## Drude plasma energy and electron–phonon coupling constant of crystals that contain aluminium

This table contains 15 crystals that contain aluminium. Their Drude plasma energy and electron–phonon coupling constant were computed with PBEsol in the unnamed code.

```
crystal     structure  Drude plasma energy (eV)  electron–phonon coupling λ
TaAl3Rh2         P4mm                      2.80                       0.508
YAl2      cubic Laves                      3.50                       0.404
Al5W              R32                      4.31                       0.313
SrAl4          I4/mmm                      4.39                       0.340
Al2CuRu3        P-3m1                      4.69                       0.503
TiTaAl2        I4/mmm                      4.98                       0.441
Al3PtRu2         Cmmm                      5.09                       0.106
Al2PN            R-3m                      5.77                       0.864
Al2CoAg       Heusler                      6.01                       0.488
Al2CuAg          P3m1                      6.80                       0.430
AlAg2            Cmcm                      7.44                       0.305
Al2Cu          P2_1/m                      7.70                       0.337
AlCu3          I4/mmm                      8.38                       0.278
Al5Ag            P2/m                      8.85                       0.471
Al4Cu          I4/mmm                      9.28                       0.381
```

No consistent connection is found here between electron–phonon coupling constant and Drude plasma energy. SrAl4 and Al2Cu have nearly the same electron–phonon coupling constant (0.340 and 0.337), but clearly different values of Drude plasma energy (4.39 eV and 7.70 eV). With 0.864, the electron–phonon coupling constant of Al2PN is the largest in the table. That of Al3PtRu2, 0.106, is the smallest.